The table below lists the elastic constant C33, elastic constant C12 and mean nearest-neighbour distance of 8 crystals of space group P3m1 that contain antimony, which I calculated with PET-OMAD-S in UPET 0.3.1.

```
crystal,C33 (GPa),C12 (GPa),mean nearest-neighbour distance (Å)
GaB3Sb2N2,354,4773.4,1.9220
AlB5Sb6,189,49.4,2.2926
Al6Sb2P3N,156,97.8,2.3151
Ga2BSbAs2,156,42.4,2.2917
Ga5BSb2N4,137,91.3,1.9708
GaInSbN,131,64.4,2.1855
Ga2InSb3,88,28.7,2.6738
Ga2InBiSb2,83,29.1,2.6866
```

In this set, the elastic constant C12 is highest for GaB3Sb2N2 and lowest for Ga2InSb3. There is a general tendency for the mean nearest-neighbour distance to be smaller when the elastic constant C12 is higher. This does not hold for Al6Sb2P3N and Ga2BSbAs2. Although the elastic constant C12 of Al6Sb2P3N is higher (97.8 GPa compared with 42.4 GPa), its mean nearest-neighbour distance of 2.3151 Å is larger than the 2.2917 Å of Ga2BSbAs2.